Unnamed-code calculations at the PBE level gave the maximum zone-centre phonon frequency without LO shift, density and band gap of 11 crystals of space group R3 shown in the table. Calculations with PBE usually underestimate band gaps compared with measured values.

```
crystal    max. phonon at Γ, no LO shift (cm⁻¹)  density (g/cm³)  band gap (eV)
Sc2AlGaO6                                 645.4             4.46            4.5
LiTa2HO6                                 1233.2             7.83            3.4
LiNb2HO6                                 1227.9             4.82            3.1
Li2ZrTeO6                                 761.4             4.94            2.8
LuGa3O6                                   625.9             7.27            2.6
AlGa2InO6                                 649.0             6.02            2.4
AlGa2N3                                   676.1             5.07            2.4
AlIn2N3                                   655.4             5.87            0.6
AlGa5As6                                  335.1             4.83            0.4
Si7C                                      657.2             2.71            0.0
Ni4Si3Ge                                  353.2             6.79            0.0
```

The values show no clear connection between band gap and density. Of all crystals in the table, LiTa2HO6 has the highest density, at 7.83 g/cm³. Si7C has the lowest, at 2.71 g/cm³.